For 8 crystals of space group Cmcm, the densities of states near the Fermi level were computed with WC, using SIESTA. The results are given in the table. We took the structures as relaxed with PBE and did not relax them again. The mean atomic mass is included for reference. It is fixed by the formula, not computed.

| crystal | DOS within 0.2 eV of the Fermi level (states/eV per atom) | mean atomic mass (u) |
|---|---|---|
| TaSi2 | 0.4 | 79.0 |
| HfSi2 | 0.2 | 78.2 |
| BaCoSO | 0.6 | 61.1 |
| SrCuO2 | 0.2 | 45.8 |
| VSi2 | 0.6 | 35.7 |
| TiSi2 | 0.3 | 34.7 |
| CrB | 0.7 | 31.4 |
| VB | 0.3 | 30.9 |

The density of states near the Fermi level and the mean atomic mass do not appear to be related in any clear way for these crystals.